Listed below are 6 point defects in crystals that contain gallium together with their outward shift of the neighbours and defect formation energy. These values were obtained from r2SCAN calculations in VASP.

| crystal | crystal structure | defect | mean outward shift of neighbours (Å) | defect formation energy (eV) |
|---|---|---|---|---|
| Ga5In3N8 | P3m1 | In-on-Ga antisite (site 5 of 5), cell of 48 atoms | 0.2 | 1.00 |
| Ga2AsN | P3m1 | Ga vacancy (4-fold site), cell of 35 atoms | 0.1 | 1.11 |
| GaBP2 | R3m | P-on-Ga antisite, cell of 28 atoms | 0.0 | 1.76 |
| AlGaIn2O6 | Cm | O vacancy (next to 1 Al and 2 Ga), cell of 29 atoms | 0.0 | 4.73 |
| Ga2InP3 | Cmc2_1 | P vacancy (site 3 of 3), cell of 23 atoms | -0.1 | 3.62 |
| Al2Ga6AsP7 | P3m1 | Ga vacancy (site 5 of 6), cell of 47 atoms | -0.2 | 4.70 |

The highest defect formation energy in the table belongs to the O vacancy in AlGaIn2O6 (4.73 eV). The lowest belongs to the In-on-Ga antisite in Ga5In3N8 (1.00 eV). The outward shift of the neighbours tends to decrease as the defect formation energy increases. Crystals whose defect formation energy is higher mostly show a smaller outward shift of the neighbours. The tendency is not followed by the O vacancy in AlGaIn2O6 and the P vacancy in Ga2InP3. Here the O vacancy in AlGaIn2O6 has the higher defect formation energy, 4.73 eV compared with 3.62 eV, while its outward shift of the neighbours of 0.0 Å is larger than the value of -0.1 Å for the P vacancy in Ga2InP3. For the O vacancy in AlGaIn2O6 and the Ga vacancy in Al2Ga6AsP7, the defect formation energy differs only slightly (4.73 eV against 4.70 eV), whereas the outward shift of the neighbours differs markedly (0.0 Å against -0.2 Å).